Elastic constant C33, volume per atom, elastic constant C12 and minimum optical phonon frequency for a set of crystals that contain carbon

The table lists elastic constant C33, volume per atom, elastic constant C12 and minimum optical phonon frequency for 10 crystals that contain carbon. All values were calculated with PET-OMat-S in UPET.

| crystal | C33 (GPa) | volume per atom (Å³) | C12 (GPa) | min. optical phonon at Γ (cm⁻¹) |
|---|---|---|---|---|
| TaWCN (P4/mmm) | 662.64 | 10.739 | 326 | -150.8 |
| Hf3Nb3CN5 (P4mm) | 499.98 | 11.508 | 239 | 37.3 |
| Si5GeC4 (R3m) | 123.86 | 12.691 | 88 | 41.4 |
| Ti4V2CN (P-3m1) | 271.84 | 13.146 | 140 | 45.1 |
| HfAlWC (P-6m2) | 291.54 | 14.780 | 96 | 57.2 |
| Ti3Ta3Si2C4 (P3m1) | 368.91 | 12.563 | 122 | 59.2 |
| Ti3C2F (P-4m2) | 186.21 | 11.590 | 38 | 94.5 |
| Er2H2C (I-4m2) | 92.92 | 20.967 | 22 | 101.6 |
| TiW2CN2 (P-6m2) | 762.06 | 10.260 | 184 | 139.9 |
| Ti2CrC2N (I4mm) | 476.12 | 9.562 | 180 | 164.7 |

In most cases, the crystal with the higher elastic constant C12 also has the higher elastic constant C33. An exception: TaWCN has a higher elastic constant C12 than TiW2CN2 (326 GPa against 184 GPa), yet its elastic constant C33 of 662.64 GPa is lower than the 762.06 GPa of TiW2CN2. TaWCN has the highest elastic constant C12 in the table, at 326 GPa. Er2H2C has the lowest, at 22 GPa. Negative values in the table stand for imaginary phonon frequencies. An imaginary frequency means that the structure is not stable in this form. Some of these crystals exist only on paper. Calculations like these cannot show whether all of them can be made.